For 14 films that contain nitrogen, the ionisation energy and band gap were calculated with PBEsol in Quantum ESPRESSO. The results follow.

| crystal | crystal structure | film | ionisation energy (eV) | band gap (eV) |
|---|---|---|---|---|
| YScN2(11-20) | – | 8 Å, Sc at the surface | 3.04 | 1.22 |
| Y2ScBiN4(11-20) | – | 8 Å, Bi at the surface | 3.18 | 1.26 |
| Sr3AlN3(0001) | P6_3/m | 5.3 Å | 3.27 | 0.75 |
| Sc3AlN4(010) | P2_1/m | 7.7 Å | 3.45 | 0.46 |
| B2PN(11-20) | P3m1 | 8.6 Å | 4.72 | 0.75 |
| Al2InN3(10-10) | – | 8 Å, In at the surface | 4.81 | 0.53 |
| GaBN2(11-20) | P3m1 | 5.7 Å | 5.23 | 1.96 |
| In3AsN2(100) | Imm2 | 3.7 Å | 5.25 | 1.41 |
| Zr2N2O(001) | Pnma | 8.4 Å | 5.43 | 1.69 |
| Al5AsP2N2(11-20) | R3m | 3.6 Å | 5.48 | 1.83 |
| AlGaInN3(100) | P2_1 | 14.7 Å | 5.59 | 1.47 |
| KCSN(010) | Pbcm | 9.9 Å | 5.97 | 4.15 |
| SiGeN2O(010) | Cm | 7.5 Å | 6.49 | 1.66 |
| HfNbNO3(100) | P2_1 | 14.9 Å | 7.02 | 2.54 |

The ionisation energy and the band gap broadly increase together across the table. Al2InN3(10-10) and Y2ScBiN4(11-20) depart from this. Al2InN3(10-10) has the higher ionisation energy (4.81 eV against 3.18 eV), yet its band gap is smaller (0.53 eV against 1.26 eV). At the two ends of the range in ionisation energy stand HfNbNO3(100), with 7.02 eV, and YScN2(11-20), with 3.04 eV. Dividing the table by whether the crystals contain scandium gives 3 crystals with a mean ionisation energy of 3.22 eV and a remainder with a mean of 5.39 eV.